# Crystals that contain germanium, elastic constant C33, Poisson's ratio and maximum zone-centre phonon frequency without LO shift

Below are elastic constant C33, Poisson's ratio and maximum zone-centre phonon frequency without LO shift for 12 crystals that contain germanium. The values were computed with SevenNet-0, using SevenNet 0.13.0.

```
crystal             C33 (GPa)  Poisson's ratio  max. phonon at Γ, no LO shift (cm⁻¹)
BaIn2AuGe (I4mm)        54.45           0.4013                                132.15
Ba3Cd3SiGe2 (R32)       66.40           0.3393                                228.97
NiPdSiGe (Pmm2)        311.66           0.4399                                277.53
SiGe3 (P-4m2)           90.15           0.3220                                321.23
Ta3Co3SiGe2 (P-6)      234.75           0.3943                                335.57
Co8Si3Ge5 (R3)         249.06           0.3382                                376.27
GeSnPb6C6 (R3m)        130.90           0.4143                                629.61
ZrGe2O6 (P-31m)        285.93           0.2862                                701.54
ZrHfGe2O8 (I-4)        296.33           0.3306                                724.98
Si7GeC8 (P3m1)         405.12           0.2528                                844.28
LuTaSiGeO8 (I-4m2)     430.23           0.3204                                884.84
SiGeSn2O8 (I-4m2)      395.60           0.3146                                926.65
```

In most cases, the higher the elastic constant C33, the higher the maximum zone-centre phonon frequency without LO shift. Against the tendency: elastic constant C33 311.66 GPa for NiPdSiGe and 130.90 GPa for GeSnPb6C6, maximum zone-centre phonon frequency without LO shift 277.53 cm⁻¹ and 629.61 cm⁻¹. The maximum zone-centre phonon frequency without LO shift of NiPdSiGe is thus lower despite its higher elastic constant C33.

Mean maximum zone-centre phonon frequency without LO shift: 809.50 cm⁻¹ for the 4 crystals that contain oxygen, 393.20 cm⁻¹ for the rest. Maximum zone-centre phonon frequency without LO shift ranges from 132.15 cm⁻¹ for BaIn2AuGe to 926.65 cm⁻¹ for SiGeSn2O8.